**Crystals of space group P4mm: maximum atomic spin moment, formation energy, mean nearest-neighbour distance and density of states near the Fermi level**

The rows hold 7 crystals of space group P4mm. Their maximum atomic spin moment, formation energy, mean nearest-neighbour distance and density of states near the Fermi level are calculated values, obtained with PBEsol in VASP 6.6.1.

| crystal | max. spin moment of an atom (μB) | formation energy (eV/atom) | mean nearest-neighbour distance (Å) | DOS within 0.2 eV of the Fermi level (states/eV per atom) |
|---|---|---|---|---|
| CoPdSiGe | 0.07 | −0.36 | 2.41 | 0.5 |
| Al3CoNiIr | 0.47 | −0.74 | 2.49 | 0.4 |
| CoIr3Si2Ge2 | 0.64 | −0.27 | 2.43 | 0.8 |
| CoCu2Sn | 0.75 | 0.13 | 2.52 | 0.6 |
| Co3Cu3Pt2 | 1.72 | −0.04 | 2.52 | 0.9 |
| CdFePtPb | 2.68 | 0.27 | 2.81 | 1.0 |
| Mn3Ru3Sn2 | 2.81 | 0.18 | 2.63 | 1.0 |

Sort the rows by maximum atomic spin moment, and the density of states near the Fermi level mostly rises along with it. Al3CoNiIr and CoPdSiGe go against this. Al3CoNiIr has the larger maximum atomic spin moment (0.47 μB against 0.07 μB) but the lower density of states near the Fermi level (0.4 states/eV per atom against 0.5 states/eV per atom).